The table lists the band gap, bulk modulus and volume per atom of 12 crystals that contain gallium, calculated with r2SCAN+D4 in VASP.

\begin{tabular}{lrrrr}
\hline
crystal & structure & band gap (eV) & bulk modulus (GPa) & volume per atom (Å³) \\
\hline
Ga2Au & antifluorite & 0.000 & 88.91 & 18.66 \\
Ga2AsN & P-4m2 & 0.000 & 115.22 & 16.31 \\
GaS & rock salt & 0.000 & 82.92 & 17.48 \\
GaBi & zinc blende & 0.000 & 44.01 & 31.63 \\
GaSb & zinc blende & 0.487 & 54.10 & 28.48 \\
GaAlSb2 & P3m1 & 0.538 & 56.38 & 28.87 \\
GaInAg2O4 & P2/m & 0.791 & 144.18 & 13.24 \\
AlGaIn2As4 & Pmm2 & 0.804 & 67.95 & 25.24 \\
GaInCu2O4 & P2/m & 0.914 & 156.82 & 12.22 \\
AlGaIn2As2P2 & Pmm2 & 1.208 & 73.18 & 23.90 \\
GaAlAs2 & P3m1 & 1.252 & 76.96 & 22.57 \\
GaS & R-3m & 2.061 & 36.76 & 21.77 \\
\hline
\end{tabular}

In most cases, the crystals with the higher bulk modulus have the smaller volume per atom. The tendency does not hold for GaAlSb2 and GaS (R-3m). Although GaAlSb2 has a higher bulk modulus, 56.38 GPa compared with 36.76 GPa, its volume per atom of 28.87 Å³ is larger than the 21.77 Å³ of GaS (R-3m). Averaged over the 4 crystals that contain indium, the bulk modulus is 110.53 GPa, against 69.41 GPa for the rest. GaInCu2O4 shows the highest bulk modulus, 156.82 GPa. At the other end, GaS (R-3m) has the lowest bulk modulus, 36.76 GPa.